### Lattice parameters a computed for crystals of space group I-4m2

Values of lattice parameters a for 6 crystals of space group I-4m2 follow. They were calculated with Tersoff in LAMMPS. Mean atomic masses follow from the formulas, not from the calculations.

\begin{tabular}{lrr}
\hline
crystal & mean atomic mass (u) & a (Å) \\
\hline
Si2C3 & 18 & 2.959 \\
SiC & 20 & 3.030 \\
Si5Ge & 36 & 3.870 \\
Si2Ge & 43 & 3.896 \\
SiGe5 & 65 & 3.974 \\
SiGe9 & 68 & 3.985 \\
\hline
\end{tabular}

Ordered by mean atomic mass, the crystals are also ordered by lattice parameter a, with no exception. SiGe9 has the largest lattice parameter a (3.985 Å), Si2C3 the smallest lattice parameter a (2.959 Å).